### Table of density of states near the Fermi level and Fermi velocity for crystals of the CsCl type

The calculations used PBE as implemented in CP2K 2026.2. They were carried out for 10 crystals of the CsCl type. The table gives the resulting density of states near the Fermi level and Fermi velocity. The geometries come from a prior relaxation with PBEsol. The mean atomic mass depends only on the formula. It is not an output of the calculations.

```
crystal,DOS within 0.2 eV of the Fermi level (states/eV per atom),mean Fermi velocity (×10⁵ m/s),mean atomic mass (u)
ZrTa,1.852,4.4,136.1
LiZn,0.297,10.5,36.2
InPd,0.349,10.0,110.6
InBi,0.583,11.3,161.9
CoRu,1.543,3.5,80.0
AlGa,0.400,16.1,48.4
TaNb,1.444,5.5,136.9
NaS,0.866,5.1,27.5
TiTa,1.959,3.8,114.4
FeRh,0.943,3.2,79.4
```

No crystal in the table exceeds the Fermi velocity of AlGa, which is 16.1 ×10⁵ m/s. None falls below that of FeRh, which is 3.2 ×10⁵ m/s. The table shows a tendency. A higher density of states near the Fermi level usually comes with a lower Fermi velocity. ZrTa and FeRh go against this tendency. ZrTa has the higher density of states near the Fermi level, 1.852 states/eV per atom against 0.943 states/eV per atom. Yet its Fermi velocity is higher, 4.4 ×10⁵ m/s against 3.2 ×10⁵ m/s. Taken together, the 3 crystals that contain tantalum average 4.6 ×10⁵ m/s in Fermi velocity. The remaining crystals average 8.5 ×10⁵ m/s.